## Point defects in crystals that contain nickel: defect formation energy and maximum atomic spin moment

Calculated values, PBEsol in Quantum ESPRESSO 7.5: defect formation energy and maximum atomic spin moment for 13 point defects in crystals that contain nickel, one row per crystal.

```
crystal     crystal structure                                                                                              defect  defect formation energy (eV)  max. spin moment of an atom (μB)
NiCuPt           half-Heusler                                                                        Ni vacancy, cell of 23 atoms                           0.8                               0.8
Na5NiSO2               P4/mmm                                                                    N interstitial, cell of 37 atoms                           1.8                               1.0
Li2FeNiO4               I-4m2                                                   Ni-on-Li antisite (site 2 of 2), cell of 32 atoms                           3.5                               2.7
AlNi3              Cu3Au type                                                                        Ni vacancy, cell of 31 atoms                           1.8                               0.3
Ni2Pd                   P-3m1                                                                 Pd-on-Ni antisite, cell of 27 atoms                          -0.3                               0.8
Al2CoNi                  Pmma                                                                 Co-on-Ni antisite, cell of 32 atoms                           0.2                               0.0
NiCO3                    R-3c                                                                    C interstitial, cell of 41 atoms                           4.2                               1.5
VNiSi            half-Heusler                                                                 Ni-on-Si antisite, cell of 24 atoms                           0.9                               0.8
FeNi2Pd                P4/mmm                                                                 Ni-on-Fe antisite, cell of 32 atoms                           0.4                               3.1
Cr2CoNiSb2                R3m                                         Co-on-Cr antisite (next to 1 Co and 3 Ni), cell of 24 atoms                           0.3                               2.8
TiNi4Mo                 F-43m                                                                 Mo-on-Ti antisite, cell of 24 atoms                           0.6                               0.2
Fe2Ni3Pt3               P-4m2  Ni-on-Fe antisite (next to 4 Ni and 8 Pt), −2% biaxial strain in the (001) plane, cell of 32 atoms                           0.2                               3.1
FeNi                     R-3m                                                                 Ni-on-Fe antisite, cell of 32 atoms                          -0.2                               2.6
```

Averaged over the 4 crystals that contain iron, the maximum atomic spin moment is 2.9 μB. For the rest it is 0.9 μB. I find no clear relation between the maximum atomic spin moment and the defect formation energy in this table. Defect energies are for neutral defects, with atoms exchanged with the pure elements.